### Table of mean nearest-neighbour distance and density of states near the Fermi level for crystals that contain indium

The table below lists the mean nearest-neighbour distance and density of states near the Fermi level of 7 crystals that contain indium, calculated with PBE in SIESTA.

```
crystal        structure  mean nearest-neighbour distance (Å)  DOS within 0.2 eV of the Fermi level (states/eV per atom)
In4As3N             Cmmm                               2.6802                                                      0.452
InCuPt      half-Heusler                               2.6120                                                      0.412
In2TeN              R-3m                               2.6709                                                      0.397
Li4In2SnPb          R-3m                               2.9670                                                      0.346
InCuSn              P3m1                               2.7460                                                      0.341
Sr2InCdBi4         I-4m2                               3.3445                                                      0.331
Li2MgIn          Heusler                               2.9160                                                      0.309
```

At 3.3445 Å, Sr2InCdBi4 has the largest mean nearest-neighbour distance in the table, and InCuPt, at 2.6120 Å, has the smallest. As a rule, though with some exceptions, the mean nearest-neighbour distance is smaller for crystals whose density of states near the Fermi level is higher. Against this tendency, the mean nearest-neighbour distance of In4As3N is larger than that of InCuPt, 2.6802 Å as opposed to 2.6120 Å, even though In4As3N has the higher density of states near the Fermi level of the two (0.452 states/eV per atom as opposed to 0.412 states/eV per atom).